Calculated gap between filled and empty levels and defect formation energy of point defects in crystals that contain silicon

This brief records the gap between filled and empty levels and defect formation energy calculated for 14 point defects in crystals that contain silicon. All values came from PBE calculations run in Quantum ESPRESSO 7.5.

```json
[
  {"crystal": "BaSi2", "crystal structure": "Pnma", "defect": "Ba vacancy (9-fold site), cell of 23 atoms", "gap between filled and empty levels (eV)": 0.00, "defect formation energy (eV)": 4.2},
  {"crystal": "Si2GeN4", "crystal structure": "I-42d", "defect": "Si vacancy, cell of 27 atoms", "gap between filled and empty levels (eV)": 0.00, "defect formation energy (eV)": 10.2},
  {"crystal": "SiGe6Sn3", "crystal structure": "R3m", "defect": "Li interstitial, cell of 31 atoms", "gap between filled and empty levels (eV)": 0.00, "defect formation energy (eV)": -0.1},
  {"crystal": "Ti7NiSi8", "crystal structure": "Cm", "defect": "Ti vacancy (site 4 of 5), cell of 31 atoms", "gap between filled and empty levels (eV)": 0.00, "defect formation energy (eV)": 3.0},
  {"crystal": "ZrPtSi", "crystal structure": "Pnma", "defect": "Pt vacancy, cell of 23 atoms", "gap between filled and empty levels (eV)": 0.00, "defect formation energy (eV)": 3.1},
  {"crystal": "Si5Ge3", "crystal structure": "R3m", "defect": "Ge vacancy (site 3 of 3), cell of 31 atoms", "gap between filled and empty levels (eV)": 0.00, "defect formation energy (eV)": 3.3},
  {"crystal": "Si3Ge3N8", "crystal structure": "Cc", "defect": "N vacancy (site 4 of 8), cell of 27 atoms", "gap between filled and empty levels (eV)": 0.22, "defect formation energy (eV)": 4.1},
  {"crystal": "TiSiC2", "crystal structure": "P3m1", "defect": "C-on-Si antisite (site 2 of 4), cell of 48 atoms", "gap between filled and empty levels (eV)": 0.27, "defect formation energy (eV)": 4.2},
  {"crystal": "ZnSiN2", "crystal structure": "P3m1", "defect": "Si interstitial, cell of 37 atoms", "gap between filled and empty levels (eV)": 0.57, "defect formation energy (eV)": 3.5},
  {"crystal": "Lu2TaNbSi4O16", "crystal structure": "P-4m2", "defect": "Si vacancy (site 1 of 3), cell of 23 atoms", "gap between filled and empty levels (eV)": 0.70, "defect formation energy (eV)": 10.3},
  {"crystal": "MgSiO3", "crystal structure": "R32", "defect": "O vacancy (next to 2 Mg and 2 Si), cell of 39 atoms", "gap between filled and empty levels (eV)": 2.77, "defect formation energy (eV)": 6.0},
  {"crystal": "SiGeO4", "crystal structure": "C222_1", "defect": "Ge-on-Si antisite, cell of 24 atoms", "gap between filled and empty levels (eV)": 3.92, "defect formation energy (eV)": 3.6},
  {"crystal": "HfSiO4", "crystal structure": "I-4m2", "defect": "Si-on-Hf antisite, +1% biaxial strain in the (001) plane, cell of 24 atoms", "gap between filled and empty levels (eV)": 4.48, "defect formation energy (eV)": 3.1},
  {"crystal": "SiO2", "crystal structure": "C2", "defect": "O vacancy (site 2 of 8), cell of 23 atoms", "gap between filled and empty levels (eV)": 4.88, "defect formation energy (eV)": 1.4}
]
```

Across the entries, the defect formation energy and the gap between filled and empty levels varied without a clear pattern between them. The defects were neutral, and their energies refer to atoms exchanged with the pure elements.